## The outward shift of the neighbours and density of states near the Fermi level of silicon vacancies, as calculated

Below are the outward shift of the neighbours and density of states near the Fermi level of 10 silicon vacancies, all calculated with PBEsol in the unnamed code.

```
crystal      crystal structure                                                                 defect  mean outward shift of neighbours (Å)  DOS within 0.4 eV of the Fermi level (states/eV per atom)
Rh3Si2                   P-3m1   Si vacancy, −1% biaxial strain in the (0001) plane, cell of 29 atoms                                 -0.03                                                      0.417
Si4Sn3                     R3m                             Si vacancy (site 8 of 8), cell of 41 atoms                                 -0.45                                                      0.204
NiPtSi2                 Pmc2_1             Si vacancy (next to 4 Ni, 2 Pt and 2 Si), cell of 31 atoms                                  0.02                                                      0.257
CaSi2                     R-3m                             Si vacancy (site 2 of 2), cell of 23 atoms                                  0.07                                                      0.269
PdSi                      Pnma                                           Si vacancy, cell of 31 atoms                                  0.00                                                      0.251
Ni3PdSi2Ge2                 Pm                             Si vacancy (6-fold site), cell of 31 atoms                                  0.02                                                      0.317
Si5Sn2                     R3m                            Si vacancy (site 1 of 10), cell of 41 atoms                                 -0.42                                                      0.178
VW4Si7Ge3                   Cm                             Si vacancy (site 6 of 7), cell of 29 atoms                                 -0.03                                                      0.371
LaFeSi                  P4/nmm                                           Si vacancy, cell of 23 atoms                                 -0.04                                                      1.029
NiSi2                   I4/mcm  Si vacancy, +0.8% biaxial strain in the (001) plane, cell of 23 atoms                                  0.12                                                      0.326
```

The largest outward shift of the neighbours belongs to the Si vacancy in NiSi2 (0.12 Å), while the Si vacancy in Si4Sn3 has the smallest (-0.45 Å). The density of states near the Fermi level and the outward shift of the neighbours don't seem to be related in any clear way here. The 3 crystals that contain nickel have a mean outward shift of the neighbours of 0.05 Å, and the others one of -0.13 Å.